**Electron affinity and band gap calculated for sheets that contain zirconium**

The table below gives the electron affinity and band gap of 12 sheets that contain zirconium. All values were obtained from r2SCAN+rVV10 calculations carried out in VASP 6.6.1. Structural relaxation had been performed separately, using r2SCAN+D3(BJ), before the properties were calculated.

| crystal | form | electron affinity (eV) | band gap (eV) |
|---|---|---|---|
| ZrHf2Se6 | single layer | 5.0 | 0.897 |
| ZrHf3Se8 | 2 layers | 5.1 | 0.823 |
| ZrHf4Se10 | 2 layers | 5.1 | 0.820 |
| ZrHf3Se3S5 | single layer | 5.2 | 1.059 |
| ZrHfSe3S | single layer | 5.2 | 0.863 |
| Zr2HfTiSe8 | single layer | 5.4 | 0.427 |
| Zr2TiSe6 | 2 layers | 5.4 | 0.309 |
| ZrMo2O8 | 2 layers | 5.6 | 3.638 |
| Zr2HfSnS8 | single layer | 5.6 | 1.290 |
| ZrHf2TiS8 | 3 layers | 5.7 | 0.903 |
| ZrSn3S8 | 2 layers | 5.9 | 1.079 |
| ZrSnS4 | single layer | 6.3 | 0.646 |

- ZrMo2O8 shows the largest band gap (3.638 eV) and Zr2TiSe6 the smallest (0.309 eV).
- Within this set, the electron affinity does not vary with the band gap in any systematic way.
- Averaged over the 7 crystals that contain selenium, the band gap is 0.743 eV. For the other crystals the mean is 1.511 eV.